**Computed values: density of states near the Fermi level and Fermi velocity of crystals of three elements**

The table below lists the density of states near the Fermi level and Fermi velocity of 13 crystals of three elements, all calculated with WC in GPAW. Before these calculations, the crystal structures had been relaxed with PBE.

```
crystal                DOS within 0.2 eV of the Fermi level (states/eV per atom)  mean Fermi velocity (×10⁵ m/s)
MnCo2Ni (P4mm)                                                               1.5                            2.01
Fe2CoNi (P4/mmm)                                                             1.2                            2.34
Mn2CoNi (P4/mmm)                                                             0.8                            2.53
AlCoAg2 (Heusler)                                                            1.2                            2.68
LiTiS2 (R-3m)                                                                0.6                            3.21
Nb2CN (P3m1)                                                                 0.7                            3.30
ZnCdTe2 (R-3m)                                                               0.5                            5.35
Hg2SeS (R-3m)                                                                0.5                            5.40
ZnPbTe2 (R-3m)                                                               0.2                            5.66
NiPdSi (half-Heusler)                                                        0.6                            6.57
InAlSb2 (R-3m)                                                               0.6                            7.56
Pd2BiSb (P-6m2)                                                              0.5                            7.79
GaInPt (half-Heusler)                                                        0.4                           10.10
```

One trend stands out: when the Fermi velocity is higher, the density of states near the Fermi level is in most cases lower. Looking closely, NiPdSi and ZnCdTe2 do not fit the pattern. The Fermi velocity is 6.57 ×10⁵ m/s for NiPdSi and 5.35 ×10⁵ m/s for ZnCdTe2, while the density of states near the Fermi level is 0.6 states/eV per atom for NiPdSi and 0.5 states/eV per atom for ZnCdTe2, so the density of states near the Fermi level of NiPdSi is higher.

Looking down the column, GaInPt has the highest Fermi velocity in the table (10.10 ×10⁵ m/s), while MnCo2Ni has the lowest (2.01 ×10⁵ m/s). Here is another way to group the data. Taking only the 4 crystals that contain cobalt, the mean Fermi velocity is 2.39 ×10⁵ m/s. All the others give 6.10 ×10⁵ m/s.